Calculations with PET-OMAD-S+D3(BJ) in UPET were carried out for 11 crystals of space group R3m. The table gives the resulting density and volume per atom. The mean atomic mass listed in the table is not a calculated result. It follows directly from the chemical formula.

\begin{tabular}{lrrr}
\hline
crystal & mean atomic mass (u) & density (g/cm³) & volume per atom (Å³) \\
\hline
SiC & 20 & 3.3 & 10.167 \\
ZrSi4C5 & 26 & 3.9 & 11.226 \\
AlGaAsP & 51 & 4.0 & 20.922 \\
AsP & 53 & 5.1 & 17.338 \\
Mg3CdSe3S & 57 & 3.8 & 24.875 \\
InSb3S6 & 67 & 5.1 & 21.922 \\
AlInAs2 & 73 & 4.9 & 24.704 \\
Cd5SeS4 & 77 & 5.2 & 24.644 \\
GaInSb2 & 107 & 5.8 & 30.388 \\
ZnCdTe2 & 108 & 6.0 & 29.892 \\
WTeS & 114 & 9.9 & 19.213 \\
\hline
\end{tabular}

Of the crystals in the table, GaInSb2 has the largest volume per atom (30.388 Å³) and SiC the smallest (10.167 Å³). A higher mean atomic mass generally goes together with a larger volume per atom in this table. Comparing WTeS with Mg3CdSe3S gives a counterexample. The mean atomic mass is higher for WTeS (114 u against 57 u), while the volume per atom is smaller (19.213 Å³ against 24.875 Å³). Of the crystals in the table, 3 contain cadmium. Their mean volume per atom is 26.470 Å³, while that of the other crystals is 19.485 Å³.